In the table that follows, 16 point defects in crystals that contain silicon are listed together with their substitution energy and distance to the site's neighbours, as calculated with PET-OMat-S in UPET 0.3.1.

| crystal | crystal structure | defect | substitution energy (eV) | mean distance to neighbours (Å) |
|---|---|---|---|---|
| TiSi3C4 | P3m1 | P-doped, cell of 32 atoms | 0.1 | 2.258 |
| SiGe11 | P3m1 | Sb-doped, cell of 48 atoms | 0.4 | 2.675 |
| SiC | zinc blende | Sn-doped, cell of 54 atoms | 3.0 | 2.096 |
| Si4PbC5 | P3m1 | B-doped, cell of 30 atoms | 1.4 | 1.980 |
| PdPt5Si3 | C2 | Co-doped, cell of 36 atoms | 0.4 | 2.655 |
| MgSiO3 | R32 | Sn-doped, cell of 40 atoms | 3.3 | 2.064 |
| PdPt3Si4 | Pm | Ni-doped, cell of 32 atoms | 0.4 | 2.617 |
| Si3Ge5 | Pmm2 | As-doped, cell of 32 atoms | 0.2 | 2.525 |
| Mg2SiSnN4 | I-4 | Ga-doped, +3% biaxial strain in the (001) plane, cell of 32 atoms | 3.4 | 1.965 |
| Si7Ge | I-42m | Al-doped, cell of 32 atoms | 0.7 | 2.432 |
| Si2Ge9Sn | P3m1 | Sb-doped, cell of 48 atoms | 0.2 | 2.661 |
| SiGeN2O | P2_1 | Sb-doped, cell of 30 atoms | 3.0 | 2.049 |
| Ba2AgSi3 | Fddd | As-doped, cell of 24 atoms | -0.6 | 2.569 |
| Zr5Si3 | P6_3/mcm | Nb-doped, cell of 32 atoms | 0.1 | 2.781 |
| Si3GeSn2N8 | Pm | In-doped, cell of 28 atoms | 1.1 | 2.073 |
| FeCo2Si | Heusler | Ni-doped, cell of 32 atoms | 0.1 | 2.466 |

The highest substitution energy in the table is found for Ga-doped Mg2SiSnN4 (3.4 eV), and the lowest substitution energy for As-doped Ba2AgSi3 (-0.6 eV). Crystals with a larger distance to the site's neighbours tend to have a lower substitution energy. Comparison of Sb-doped SiGe11 with P-doped TiSi3C4 shows a departure from this pattern. The distance to the site's neighbours of Sb-doped SiGe11 is larger (2.675 Å compared with 2.258 Å), whereas its substitution energy is higher (0.4 eV compared with 0.1 eV). Averaged over the 3 crystals that contain nitrogen, the substitution energy amounts to 2.5 eV. For the rest of the table the corresponding mean is 0.7 eV. In each case the defect is neutral, and the energy is calculated for atoms exchanged with the pure elements.